Calculations with G0W0@PBE, run in VASP, gave the band gaps of 7 crystals that contain tin, which are listed in the table. The calculations started from crystal structures that had been relaxed with rev-vdW-DF2. The mean atomic mass was derived from the formula of each crystal rather than calculated.

```
crystal             mean atomic mass (u)  band gap (eV)
SnPbTeS (Pmn2_1)                     121          0.449
Sn4Sb3AsTe8S2 (Cm)                   111          0.181
PtSn2Se2S4 (P-3m1)                    80          0.770
BaSnO2 (P4/nmm)                       72          2.311
SnO (Pmn2_1)                          67          2.147
ZnSnO2 (Cmc2_1)                       54          1.405
MgGeSn2O4 (Cm)                        50          2.487
```

- MgGeSn2O4 gave the largest band gap of all the crystals listed (2.487 eV), and Sn4Sb3AsTe8S2 gave the smallest band gap (0.181 eV).
- Crystals with a higher mean atomic mass mostly had a smaller band gap.
- BaSnO2 did not follow this tendency. Its mean atomic mass was higher than that of ZnSnO2 (72 u against 54 u), yet its band gap was larger, at 2.311 eV against 1.405 eV.
- We compared the 3 crystals that contain sulfur with the rest: their mean band gap was 0.467 eV, compared with 2.087 eV for the others.